For 12 point defects in crystals that contain titanium, the distance to the site's neighbours, change in volume per atom and density of states near the Fermi level were calculated with PBE using VASP, and the results are given below.

```
crystal,crystal structure,defect,mean distance to neighbours (Å),change in volume (%),DOS within 0.4 eV of the Fermi level (states/eV per atom)
NaTiO2,R-3m,25% Hf,2.12,4.0,0.49
Ti4WC5,R-3m,25% Nb,2.22,2.1,0.32
TiSi2,Cmcm,"Zr-doped, cell of 30 atoms",2.74,1.9,0.30
TiAlPdAs,Pmn2_1,25% Zn,2.86,0.6,0.74
Ti2CN,I4_1/amd,"O-doped, cell of 32 atoms",2.21,0.3,0.32
TiCrN2,P4/mmm,25% Fe,2.14,0.2,0.43
HfTi2N3,P-3m1,4.17% O,2.27,0.1,0.39
Ti3Ta3Al2C4,P-3m1,25% Ga,2.97,-0.2,0.29
TiNb3Mo2C3,P3m1,16.7% N,2.13,-0.3,0.55
ZrTiSi2,Pmn2_1,25% Hf,2.77,-0.5,0.38
HfTiN2,P3m1,"Mo-doped, cell of 48 atoms",2.26,-0.5,0.37
Ti2O,CdI2 type,12.5% V,2.14,-1.8,0.50
```

In these results, density of states near the Fermi level and change in volume per atom did not appear to be related in any clear way. At 4.0 %, NaTiO2 with 25% Hf showed the largest change in volume per atom of the table. Ti2O with 12.5% V showed the smallest change in volume per atom, at -1.8 %.